## Maximum zone-centre phonon frequency without LO shift and volume per atom computed for crystals that contain phosphorus

For 19 crystals that contain phosphorus, the maximum zone-centre phonon frequency without LO shift and volume per atom were calculated with LDA in SIESTA and are given in the table. Mean atomic masses are taken from the chemical formula and are not results of the calculations.

```
crystal,structure,mean atomic mass (u),"max. phonon at Γ, no LO shift (cm⁻¹)",volume per atom (Å³)
SiP2O7,P6_3/m,20,1288.86,11.15
MoP,WC type,63,419.88,14.00
Al2PN,R3m,25,649.34,14.71
MgAuP,P-62m,84,328.85,16.80
WPI,P-6m2,114,344.35,19.64
CsRe2P2,I4/mmm,113,399.16,21.21
NaCaP,P-62m,31,306.84,21.34
Ca4SbPO,I4mm,47,427.49,22.45
CaLiAlP2,Pmmm,27,488.22,22.63
In4As2PN,Cm,82,459.44,23.60
AlGaSbP,Pmm2,62,406.99,24.01
CsCd4P3,R-3m,84,292.01,24.06
BiP,R3m,120,198.49,24.48
Al5Sb2As2P,R3m,56,429.94,24.50
GaIn2As2P,Imm2,80,329.93,25.04
Ga3Sb2P,Imm2,81,356.95,25.15
AgBiPI,R3m,119,252.68,25.29
CaP2C,R-3m,29,1296.58,25.35
Ca2PI,P3m1,60,267.03,30.65
```

Where the maximum zone-centre phonon frequency without LO shift is higher, the mean atomic mass is usually lower. In4As2PN does not follow this tendency. Compared with NaCaP, it has the higher maximum zone-centre phonon frequency without LO shift (459.44 cm⁻¹ against 306.84 cm⁻¹), but the higher mean atomic mass (82 u against 31 u). The tendency is likewise not followed by CsRe2P2 when compared with Ca2PI. With 399.16 cm⁻¹ against 267.03 cm⁻¹, the maximum zone-centre phonon frequency without LO shift of CsRe2P2 is higher, while its mean atomic mass of 113 u is higher than the mean atomic mass of 60 u found for Ca2PI.